# Computed formation energy, density and volume per atom across crystals that contain gallium

Here we compare formation energy, density and volume per atom for 8 crystals that contain gallium. The values come from calculations with PBEsol, run in VASP 6.6.1. One column is different. The mean atomic mass comes from the formula, not from the calculations.

| crystal | structure | formation energy (eV/atom) | density (g/cm³) | mean atomic mass (u) | volume per atom (Å³) |
|---|---|---|---|---|---|
| ScGa2In3As6 | Cm | -0.297 | 5.15 | 82 | 26.267 |
| GaSn11 | Cm | -0.023 | 7.29 | 115 | 26.122 |
| Al2Ga3InAs6 | P3m1 | -0.316 | 4.84 | 69 | 23.665 |
| Al2Ga3InAs6 | P31m | -0.320 | 4.85 | 69 | 23.607 |
| GaGeSn2 | Cm | 0.044 | 7.04 | 95 | 22.393 |
| GaIn | R-3m | 0.058 | 6.96 | 92 | 22.018 |
| Ga6InN7 | R-3m | -0.111 | 7.59 | 45 | 9.857 |
| LiGaO2 | I4_1/amd | -2.052 | 5.17 | 27 | 8.723 |

The highest formation energy belongs to GaIn (0.058 eV/atom). The lowest formation energy belongs to LiGaO2 (-2.052 eV/atom). As a rule, a higher formation energy goes with a higher mean atomic mass. Some crystals may not follow it. Not every crystal fits. GaIn has a higher formation energy than GaSn11 (0.058 eV/atom against -0.023 eV/atom), but a lower mean atomic mass (92 u against 115 u).